**The lattice thermal conductivity at 300 K and elastic constant C13 of crystals that contain sodium from calculation**

Below are the lattice thermal conductivity at 300 K and elastic constant C13 of 8 crystals that contain sodium, obtained from PET-OMAD-S calculations in UPET.

| crystal | structure | lattice thermal conductivity at 300 K (W/(m K)) | C13 (GPa) |
|---|---|---|---|
| NaNbO3 | R3c | 3.2 | 64.01 |
| NaInSe2 | R-3m | 1.7 | 23.66 |
| NaPN2 | I-42d | 15.3 | 102.83 |
| NaLiTe | P4/nmm | 2.1 | 15.06 |
| Na2HgO2 | I4/mmm | 4.5 | 20.67 |
| NaInS2 | R-3m | 2.6 | 24.74 |
| NaCoO2 | R-3m | 30.9 | 90.36 |
| NaTlO2 | R-3m | 4.7 | 38.42 |

Crystals with a higher elastic constant C13 tend to have a higher lattice thermal conductivity at 300 K as well. The trend does not hold for NaInS2 relative to Na2HgO2. The elastic constant C13 is higher for NaInS2 (24.74 GPa) than for Na2HgO2 (20.67 GPa), while the lattice thermal conductivity at 300 K is lower for NaInS2 (2.6 W/(m K)) than for Na2HgO2 (4.5 W/(m K)). At the top of the lattice thermal conductivity at 300 K scale stands NaCoO2 with 30.9 W/(m K), at the bottom NaInSe2 with 1.7 W/(m K).